# Crystals of space group P6/mmm and their calculated densities

Calculated values of the densities are reported for 6 crystals of space group P6/mmm. VASP 6.6.1 was used throughout, with PBE as the method. The mean atomic mass was obtained from the formula and not from the calculations.

| crystal | density (g/cm³) | mean atomic mass (u) |
|---|---|---|
| BaErB4 | 7.07 | 57.97 |
| Zr2BN3 | 4.79 | 39.21 |
| Ca4Ge3 | 3.43 | 54.03 |
| CaTa2 | 10.35 | 133.99 |
| Os2Re | 21.19 | 188.89 |
| LiS3 | 2.04 | 25.78 |

On the whole, crystals with a higher mean atomic mass are found to have a higher density. An exception is found for Ca4Ge3 and Zr2BN3. The mean atomic mass of Ca4Ge3 is higher (54.03 u against 39.21 u), yet its density is lower (3.43 g/cm³ against 4.79 g/cm³). Despite its heavier atoms, Ca4Ge3 is less dense than Zr2BN3 because its atoms take up more room, with a volume per atom of 26.18 Å³ against 13.58 Å³. As the density is the mean atomic mass divided by the volume per atom, this fully accounts for the result. The highest density in the table is found for Os2Re (21.19 g/cm³), and the lowest for LiS3 (2.04 g/cm³).